The table below lists the elastic constant C33 and formation energy of 14 crystals of space group I4/mmm. All values were calculated with PBE in the unnamed plane-wave code.

```
crystal	C33 (GPa)	formation energy (eV/atom)
LiAgS	49.8	-0.69
BaO2	107.4	-1.88
SnPb6Se7	116.2	-0.55
Y2Al5In	146.2	-0.40
Co2Au	197.7	0.16
Ba3Zr2O7	205.0	-3.17
TiAl3	210.6	-0.41
Y2ScGaN4	244.6	-1.15
Sc3GaN4	334.9	-1.37
Sc4GaN5	352.7	-1.48
YSc4N5	363.5	-1.81
YIn2BN4	476.6	0.09
TaW3Si8	497.0	-0.35
Hf3CN2	518.6	-1.49
```

Of all entries, Co2Au has the highest formation energy (0.16 eV/atom) and Ba3Zr2O7 has the lowest formation energy (-3.17 eV/atom). Within this table, the elastic constant C33 and the formation energy look unrelated.